The table below gives the maximum atomic spin moment, formation energy and density of 14 crystals that contain nickel, which I calculated with PBEsol in VASP.

```
crystal        structure  max. spin moment of an atom (μB)  formation energy (eV/atom)  density (g/cm³)
CoNi2PdPt             Pm                              1.84                      0.0303           12.776
Co5NiCu2          P4/mmm                              1.62                      0.0982            9.383
Mn2CoNiSi2         P-6m2                              2.06                     −0.4862            7.169
Co3NiCu3Hg         P-6m2                              1.53                      0.2343           10.862
Co2NiPt3            C2/m                              1.86                     −0.0320           16.164
VNiPd             P4/nmm                              0.75                      0.0418            9.015
Zn2NiO3             Imm2                              1.32                     −1.0900            5.686
MnZn2Al2Ni3       P4/mmm                              2.81                     −0.3718            7.252
Fe3NiP2           Pmn2_1                              1.59                     −0.5978            7.541
Ni2Pt          CdI2 type                              0.71                      0.0105           14.087
MnFe3Ni8            C2/m                              2.79                     −0.0370            8.908
ZnCd2NiF8           Immm                              1.67                     −2.0357            5.230
Fe3NiAs2          Pmn2_1                              1.78                     −0.1671            8.748
Al6Co2NiCuAg2       Pmm2                              0.45                     −0.3235            6.505
```

Where the formation energy is higher, the density tends to be higher too. Co5NiCu2 and Co2NiPt3 go against this: Co5NiCu2 has the higher formation energy of the two (0.0982 eV/atom against −0.0320 eV/atom), yet its density is lower (9.383 g/cm³ against 16.164 g/cm³). Mean formation energy: −1.1658 eV/atom for the 3 crystals that contain zinc, −0.1117 eV/atom for the rest.